Using VASP with PBE+U, we calculated the net spin moment per atom and lattice parameter a of 14 crystals of space group P6/mmm that contain carbon. The results are tabulated here.

| crystal | net moment per atom (μB) | a (Å) |
|---|---|---|
| GdRh4C | 1.18 | 5.364 |
| GdNi4C | 1.17 | 5.039 |
| EuNi4C | 1.13 | 5.139 |
| Gd3Ni13C2 | 1.06 | 5.004 |
| Gd2Rh9B4C2 | 0.82 | 5.604 |
| Gd2Co9C6 | 0.81 | 5.013 |
| Eu3Co11C4 | 0.73 | 5.186 |
| GdCo4C | 0.69 | 5.036 |
| LaGd2Ni13C2 | 0.66 | 5.034 |
| EuCo4C | 0.52 | 5.141 |
| GdFeCo3C | 0.52 | 5.075 |
| EuFeCo3C | 0.36 | 5.166 |
| GdFe4C | 0.03 | 5.097 |
| Eu2YCo13C2 | 0.00 | 5.059 |

With 5.604 Å, the lattice parameter a of Gd2Rh9B4C2 is the largest in the set. At the other end, Gd3Ni13C2 has 5.004 Å. The tabulated values show no consistent link between lattice parameter a and net spin moment per atom. The lattice parameter a barely separates GdFeCo3C (5.075 Å) from Eu2YCo13C2 (5.059 Å), whereas the net spin moment per atom does (0.52 μB versus 0.00 μB).